The volume per atom and density shown below were not measured but calculated, with BEEF-vdW in VASP, for 7 crystals of two elements. The values of mean atomic mass are not outcomes of the calculations but follow from the formula of each crystal.

| crystal | structure | volume per atom (Å³) | density (g/cm³) | mean atomic mass (u) |
|---|---|---|---|---|
| HgTe | zinc blende | 38.4 | 7.1 | 164.1 |
| BaS | rock salt | 34.1 | 4.1 | 84.7 |
| HgSe | zinc blende | 31.9 | 7.3 | 139.8 |
| InAs | wurtzite | 30.3 | 5.2 | 94.9 |
| HgS | zinc blende | 27.8 | 6.9 | 116.3 |
| SnS2 | CdI2 type | 25.6 | 4.0 | 60.9 |
| GaF | zinc blende | 24.1 | 3.1 | 44.4 |

If we sort the table by volume per atom, HgTe comes out on top with 38.4 Å³, and GaF sits at the bottom with 24.1 Å³. As a rule of thumb for this table, a larger volume per atom mostly comes with a higher mean atomic mass, even if not every pair of crystals follows it. The comparison of BaS with HgS goes against the trend. Although BaS has the larger volume per atom of the two, 34.1 Å³ rather than 27.8 Å³, its mean atomic mass is lower: 84.7 u against 116.3 u. The series HgS 27.8 Å³, HgSe 31.9 Å³, HgTe 38.4 Å³, in which a single element moves down its group, shows a volume per atom that increases step by step.